**Crystals of space group P-3m1 that contain oxygen: volume per atom and density**

For 11 crystals of space group P-3m1 that contain oxygen, the volume per atom and density were calculated with CHGNet 0.3.0+D3(BJ) using the chgnet package, and the results are given below. Some of these crystals exist only on paper. Calculations like these do not show whether they can be made.

| crystal | volume per atom (Å³) | density (g/cm³) |
|---|---|---|
| Mg2H2O3 | 8.3 | 2.818 |
| CaH2O2 | 10.6 | 2.330 |
| Ca2NiPtO6 | 11.9 | 5.985 |
| Ce2TiO6 | 12.0 | 6.507 |
| Ga2CdSnO6 | 12.4 | 6.237 |
| Ce2HfO6 | 12.5 | 8.206 |
| Ce2ZrO6 | 12.6 | 6.825 |
| Ce2SnO6 | 12.7 | 7.207 |
| Sr2NiPtO6 | 12.9 | 6.776 |
| Gd2O3 | 14.2 | 8.508 |
| La2O3 | 16.3 | 6.636 |

A higher density is, as a rule, accompanied by a larger volume per atom. Ce2HfO6 and La2O3 go against this tendency. The density of Ce2HfO6 is higher (8.206 g/cm³ against 6.636 g/cm³), yet its volume per atom is smaller: 12.5 Å³ against 16.3 Å³. The density follows from two quantities: mean atomic mass and volume per atom. Their ratio, in u per Å³, is converted to g/cm³ by the factor 1.6605. Down one group, the density rises at each step: Ce2TiO6 6.507 g/cm³, Ce2ZrO6 6.825 g/cm³, Ce2HfO6 8.206 g/cm³.